A comparison of maximum atomic spin moments across crystals that contain tungsten

For 11 crystals that contain tungsten, the maximum atomic spin moments were calculated with PBE using VASP 6.6.1, and the results are gathered in the following table. The calculations start from crystal structures that had already been relaxed with PBEsol. The mean atomic mass requires no calculation, since it is fixed by the chemical formula alone.

| crystal | max. spin moment of an atom (μB) | mean atomic mass (u) |
|---|---|---|
| MnWSn (P6_3/mmc) | 2.6 | 119.16 |
| CoW15 (Pm-3m) | 1.3 | 176.03 |
| TiNbCo8W2 (P3m1) | 0.2 | 81.66 |
| NbAl2Co8W (P3m1) | 0.5 | 66.85 |
| Nb2VWO8 (Cmm2) | 1.6 | 45.72 |
| In2FeCu4W (R-3m) | 2.8 | 90.44 |
| Nb2Cr3WN6 (Cmmm) | 2.4 | 50.81 |
| Mn2Co4WMoP4 (Pm) | 2.7 | 62.44 |
| TiCo8W3 (P-4m2) | 0.3 | 89.24 |
| Co2RhW (P4/mmm) | 0.4 | 101.15 |
| Nb2VWO8 (Pm) | 0.0 | 45.72 |

The largest maximum atomic spin moment in the table is found for In2FeCu4W, namely 2.8 μB, and the smallest for Nb2VWO8 (Pm), namely 0.0 μB. The mean atomic mass offers little guidance as to the maximum atomic spin moment here, since the two show no clear connection across the table. In2FeCu4W and TiCo8W3 share almost the same mean atomic mass (90.44 u as against 89.24 u), and yet the maximum atomic spin moment of In2FeCu4W, 2.8 μB, stands clearly apart from the 0.3 μB of TiCo8W3. The mean maximum atomic spin moment is 0.9 μB among the 6 crystals that contain cobalt and 1.9 μB among those that do not.

These results say nothing about whether each crystal can be made in practice, and some of the structures considered are purely hypothetical.